### Calculated elastic constant C11, elastic constant C44 and Young's modulus, crystals of space group R-3

Calculated values of elastic constant C11, elastic constant C44 and Young's modulus for 9 crystals of space group R-3 are given below. All runs used SevenNet-l3i5 in SevenNet 0.13.0. Not all of these crystals have necessarily been made. Some exist only on paper, and the calculations did not decide the question.

\begin{tabular}{lrrr}
\hline
crystal & C11 (GPa) & C44 (GPa) & Young's modulus (GPa) \\
\hline
InSbF6 & 23.15 & 5.3 & 15.1 \\
ScAlIn2O6 & 315.02 & 65.8 & 205.7 \\
Sc3GaO6 & 285.33 & 60.3 & 181.6 \\
SnPbBi2O6 & 115.37 & 29.0 & 75.2 \\
La2SnPbO6 & 173.82 & 33.2 & 99.6 \\
La2ScAlO6 & 286.65 & 64.1 & 194.9 \\
CaSc2SnO6 & 238.77 & 53.4 & 165.7 \\
La2LuAlO6 & 271.04 & 51.8 & 162.7 \\
La2YAlO6 & 248.33 & 42.9 & 140.0 \\
\hline
\end{tabular}

The elastic constant C44 was highest for ScAlIn2O6 (65.8 GPa) and lowest for InSbF6 (5.3 GPa). The sequence by elastic constant C44 and the sequence by Young's modulus were the same throughout the table. Mean elastic constant C44: 60.9 GPa for the 4 crystals that contain scandium, 32.4 GPa for the others.